Formation energy and mean nearest-neighbour distance of crystals of three elements

Here we compare formation energy and mean nearest-neighbour distance for 13 crystals of three elements. The values come from calculations with PBE, run in VASP 6.6.1.

| crystal | structure | formation energy (eV/atom) | mean nearest-neighbour distance (Å) |
|---|---|---|---|
| LiGaC | P6_3/mmc | 0.2207 | 2.218 |
| Ni2CuIr | I4/mmm | 0.0356 | 2.558 |
| Al5Co3Ir2 | P-6m2 | -0.0047 | 2.583 |
| TiAl2Ni | Heusler | -0.3198 | 2.641 |
| TiNiSi4 | R-3m | -0.3428 | 2.378 |
| Cd5Hg3Te8 | Cm | -0.3430 | 2.869 |
| TaNb3N4 | Pm-3m | -0.9693 | 2.209 |
| MgTiCl3 | Cmcm | -1.0010 | 2.491 |
| ZrNb3N4 | R-3m | -1.1903 | 2.221 |
| Hf5GeN8 | Pm | -1.2685 | 2.006 |
| ScAsO4 | I-4 | -2.1773 | 1.751 |
| HfWO5 | Pmn2_1 | -2.6518 | 1.903 |
| LaNbO4 | P2_1/c | -3.0718 | 2.041 |

Of all the crystals here, LiGaC has the highest formation energy. Its value is 0.2207 eV/atom. The lowest formation energy is that of LaNbO4, -3.0718 eV/atom. Mean nearest-neighbour distance and formation energy tend to move together. Where the mean nearest-neighbour distance is larger, the formation energy is mostly higher.

One exception is Cd5Hg3Te8 compared with LiGaC. The mean nearest-neighbour distance of Cd5Hg3Te8 is larger (2.869 Å against 2.218 Å). Its formation energy, -0.3430 eV/atom, is still lower than the 0.2207 eV/atom of LiGaC. Of the crystals listed, 3 contain oxygen. On average their formation energy is -2.6336 eV/atom, against -0.5183 eV/atom for the rest.